### A data brief on films with (10-10) faces: ionisation energy, electron affinity, minimum direct gap and surface energy

We calculated the ionisation energy, electron affinity, minimum direct gap and surface energy of 16 films with (10-10) faces with PBEsol, using VASP 6.6.1. The results are summarized in the table.

```
crystal            crystal structure    film  ionisation energy (eV)  electron affinity (eV)  minimum direct gap (eV)  surface energy (J/m²)
BaNaBi(10-10)                  P-62m  22.3 Å                    2.71                     2.4                    0.297                   0.56
CaLiP(10-10)                   P-62m  12.0 Å                    2.89                     1.9                    0.982                   1.08
NaLaTe2(10-10)                  R-3m   4.0 Å                    4.46                     3.9                    0.572                   0.55
InSb(10-10)                 wurtzite  11.9 Å                    4.55                     4.0                    0.560                   0.38
GaSb(10-10)                 wurtzite   7.5 Å                    4.56                     4.1                    0.624                   0.47
AlGa3In2N6(10-10)               P31m   4.9 Å                    5.18                     4.5                    0.719                   1.71
AlAgO2(10-10)               P6_3/mmc   7.5 Å                    5.21                     4.1                    2.184                   1.01
CdTe(10-10)                   P3_121   5.2 Å                    5.35                     4.1                    1.300                   0.31
LaScO3(10-10)               P6_3/mmc   9.7 Å                    5.36                     2.4                    3.153                   0.73
ScAuO2(10-10)               P6_3/mmc   5.6 Å                    5.39                     3.0                    2.408                   0.74
Ce2ZrO6(10-10)                 P-3m1  13.0 Å                    5.41                     3.6                    1.836                   1.38
AgCl(10-10)                 wurtzite   3.6 Å                    5.58                     3.8                    1.804                   0.12
Zn2SeS(10-10)                 P6_3mc   6.7 Å                    5.58                     3.8                    1.744                   0.48
AlGa5N6(10-10)                  P31m   9.5 Å                    5.98                     3.9                    2.052                   1.89
KTlCl2(10-10)                  P-3m1  11.2 Å                    6.07                     2.5                    3.602                   0.15
LiGaS2(10-10)                  P-3m1   9.2 Å                    6.24                     4.8                    1.611                   0.50
```

In most cases, a crystal whose ionisation energy is higher also has a larger minimum direct gap. One exception is LiGaS2(10-10). Its ionisation energy of 6.24 eV is higher than the 5.36 eV of LaScO3(10-10), but its minimum direct gap, 1.611 eV, is smaller than that of LaScO3(10-10), 3.153 eV.

The ionisation energy of AlGa3In2N6(10-10), 5.18 eV, is close to the 5.21 eV of AlAgO2(10-10). Their values of the minimum direct gap are well apart, 0.719 eV and 2.184 eV. Of the crystals listed, 4 contain oxygen. Their mean minimum direct gap is 2.395 eV, compared with 1.322 eV for the others.